Below are 9 crystals of space group P6_3mc with their shear modulus, electronic permittivity and static permittivity. All values were calculated with PBE using VASP 6.6.1.

```
crystal,shear modulus (GPa),electronic relative permittivity,static relative permittivity
K6ZnTe4,7.6,4.303,8
Mg3Te2Se,13.0,5.278,8
MgBeSe2,24.7,5.401,8
ZnS,32.9,5.886,9
MgZnSe2,19.8,5.906,9
ScGa2N3,68.2,6.433,12
SiC,186.1,7.125,11
GeSiC2,164.8,7.568,11
SiSnC2,114.3,8.420,12
```

The highest shear modulus in the table belongs to SiC (186.1 GPa), the lowest to K6ZnTe4 (7.6 GPa). Shear modulus and electronic permittivity tend to rise together in this table. SiC goes against this: its shear modulus is higher than that of SiSnC2 (186.1 GPa against 114.3 GPa), yet its electronic permittivity is lower (7.125 against 8.420).